What we had here were 20 crystals that contain nitrogen, and for each of them we calculated the Debye temperature and static permittivity with PBE, using Quantum ESPRESSO.

\begin{tabular}{lrrr}
\hline
crystal & structure & elastic Debye temperature (K) & static relative permittivity \\
\hline
Si2N2O & Cmc2\_1 & 837.71 & 6 \\
BN & zinc blende & 1888.40 & 7 \\
Si3N4 & P6\_3/m & 932.83 & 8 \\
B4PN3 & P-43m & 1498.45 & 8 \\
Al5GaN6 & R3 & 842.04 & 9 \\
MgSiN2 & P3m1 & 773.76 & 10 \\
AlGa2N3 & P3m1 & 677.06 & 10 \\
ScAl5N6 & R3 & 803.99 & 10 \\
NaLiSi2Ge2N6 & Cm & 722.64 & 10 \\
Ga3AlN4 & P3m1 & 661.10 & 10 \\
GaN & zinc blende & 605.58 & 11 \\
ScAl2InN4 & I-4 & 574.47 & 11 \\
YAl2InN4 & P-42m & 480.57 & 11 \\
ScGaN2 & P3m1 & 511.15 & 13 \\
ScN & zinc blende & 504.56 & 13 \\
MgSc4ZnN4F4 & F-43m & 479.36 & 14 \\
MgGeN2 & R-3m & 792.34 & 24 \\
Sc2InN3 & P-3m1 & 646.78 & 52 \\
Sc2GaN3 & P-3m1 & 674.47 & 54 \\
Y2ScInN4 & C2/m & 562.20 & 56 \\
\hline
\end{tabular}

We saw static permittivity run against Debye temperature in the main, so that a higher Debye temperature usually went with a lower static permittivity. Sc2GaN3 and YAl2InN4 were among the cases that broke the trend. With 674.47 K, Sc2GaN3 had a Debye temperature that was higher than the 480.57 K of YAl2InN4, and still its static permittivity of 54 was higher than the 11 of YAl2InN4. With almost equal Debye temperatures (677.06 K for AlGa2N3, 674.47 K for Sc2GaN3), the two still differed clearly in static permittivity, 10 against 54. For Debye temperature, the range ran from 479.36 K for MgSc4ZnN4F4 up to 1888.40 K for BN.